The effective electron mass and minimum direct gap given here for 14 crystals of three elements are computed values. They come from revPBE calculations carried out with FLEUR. Structural relaxation was done separately, using PBEsol. The mean atomic mass in the table comes from the formula alone. No calculation was needed for it.

```
crystal	electron mass (mₑ)	mean atomic mass (u)	minimum direct gap (eV)
CaBe2P2 (P-3m1)	0.430	24.01	1.48
TiSiC2 (P3m1)	0.262	24.99	1.08
TiSiC2 (P-4m2)	0.451	24.99	0.32
Sc3Al2N5 (C2/m)	0.337	25.89	1.55
Mg4SnN4 (P-43m)	0.133	30.22	0.88
GaAlN2 (R-3m)	0.327	31.18	2.96
Sc3GaN4 (C2/m)	0.333	32.58	1.35
Mg4HfN4 (P-43m)	0.384	36.86	2.82
InAlN2 (R-3m)	0.187	42.45	2.38
CaZn2P2 (P-3m1)	0.336	46.56	1.17
TaCu3S4 (P-43m)	1.292	62.48	2.38
MgHgS2 (P-4m2)	0.169	72.25	1.29
Zn2TeS (P3m1)	0.153	72.60	0.43
Au4SO (P-43m)	0.502	139.32	1.17
```

No clear trend links the effective electron mass to the minimum direct gap here. The effective electron mass of TaCu3S4 is the largest in this set, at 1.292 mₑ. At the other end, Mg4SnN4 has an effective electron mass of 0.133 mₑ. Compare GaAlN2 and Sc3GaN4. Their effective electron masses are 0.327 mₑ and 0.333 mₑ, nearly equal. Their minimum direct gaps are 2.96 eV and 1.35 eV, clearly different.